Each row below is one of 12 crystals that contain tellurium, with its density, volume per atom and maximum zone-centre phonon frequency without LO shift as calculated by UPET using PET-OMat-S.

| crystal | structure | density (g/cm³) | volume per atom (Å³) | max. phonon at Γ, no LO shift (cm⁻¹) |
|---|---|---|---|---|
| Mg2TeS | P3m1 | 3.043 | 28.42 | 333 |
| SrMgTeSe | R3m | 4.580 | 28.87 | 228 |
| SrZnTeSe | R3m | 5.308 | 28.12 | 153 |
| MgPb3Te2Se2 | P3m1 | 5.542 | 39.66 | 256 |
| Ge3Te2Se | C2/m | 5.965 | 25.61 | 158 |
| Zn4TeSe3 | Pm-3m | 6.262 | 20.75 | 151 |
| NaLiAu2Te2 | P-3m1 | 7.177 | 26.19 | 169 |
| Cd2SnPb2Te5 | R3m | 7.193 | 32.23 | 127 |
| Hg6Te2SeS3 | P3m1 | 7.325 | 30.87 | 250 |
| Pb6Te2SeS3 | P2/m | 7.633 | 30.34 | 177 |
| Co2Pd2Te2SeS | P3m1 | 8.109 | 17.84 | 208 |
| HgPb2Te2Se | P-3m1 | 8.351 | 31.46 | 121 |

The volume per atom does not follow the maximum zone-centre phonon frequency without LO shift in any obvious pattern within this set. The volume per atom spans from 17.84 Å³ for Co2Pd2Te2SeS up to 39.66 Å³ for MgPb3Te2Se2. Of the crystals in the table, 4 contain lead. Their mean volume per atom is 33.42 Å³, while the rest average 25.83 Å³. Keep in mind that these results say nothing about whether each crystal can be made. Some are known only from calculations.